Table: volume per atom and minimum direct gap of crystals that contain silicon

For 7 crystals that contain silicon, the volume per atom and minimum direct gap were calculated with PBEsol in VASP. The results are given below. No calculation is needed for the mean atomic mass, which is fixed by the formula.

| crystal | structure | mean atomic mass (u) | volume per atom (Å³) | minimum direct gap (eV) |
|---|---|---|---|---|
| LuYSi2O7 | C2/m | 39.28 | 12.8 | 4.7 |
| Hf3SiO8 | R-3 | 57.63 | 10.2 | 4.1 |
| TiSi3O8 | C222 | 21.68 | 9.3 | 3.3 |
| TiSi5N8 | I-4 | 21.45 | 10.1 | 2.7 |
| Zn4SiSnO8 | C2/m | 38.31 | 10.7 | 1.4 |
| ZrSi3C4 | R3m | 27.94 | 11.8 | 1.1 |
| Zn2SiGeAs4 | I-4 | 66.40 | 21.9 | 0.6 |

The volume per atom ranges from 9.3 Å³ for TiSi3O8 to 21.9 Å³ for Zn2SiGeAs4. As a rule, the volume per atom rises as the mean atomic mass rises, although individual crystals deviate. The tendency does not hold for Hf3SiO8 and ZrSi3C4. Although Hf3SiO8 has a higher mean atomic mass (57.63 u against 27.94 u), its volume per atom is smaller (10.2 Å³ against 11.8 Å³). Of the crystals listed, 4 contain oxygen. Their mean volume per atom is 10.8 Å³, while the others average 14.6 Å³.